## Computed band gaps of crystals of two elements

I ran PBE+D3 calculations in VASP for 17 crystals of two elements, and the table gives the band gaps that came out of them. For the structures themselves I relied on a prior relaxation with PBE. I did not calculate the mean atomic mass. It comes directly from the chemical formula.

```
crystal     structure  mean atomic mass (u)  band gap (eV)
InSb      zinc blende                118.29           0.00
Si3C              R3m                 24.07           0.00
InS              Pnnm                 73.44           1.48
SrI2             Pnma                113.81           3.81
ZnAl             R-3m                 46.18           0.00
TeSe2              C2                 95.18           0.60
SiC       zinc blende                 20.05           1.38
SnSe2          P6_222                 92.22           0.17
Ge3N4           Fd-3m                 39.13           1.85
Li9Sn4       P6_3/mmc                 41.33           0.00
Li2Se    antifluorite                 30.95           2.98
SnS2            Fd-3m                 60.94           1.21
TeSe5              P1                 87.08           0.78
SiC            P6_3mc                 20.05           2.22
LaC2           I4/mmm                 54.31           0.00
Te2Se              C2                111.39           0.37
CuCl         wurtzite                 49.50           0.55
```

The band gap and the mean atomic mass do not appear to be related in any clear way here. With PBE+D3, the calculated band gaps usually come out smaller than the measured values.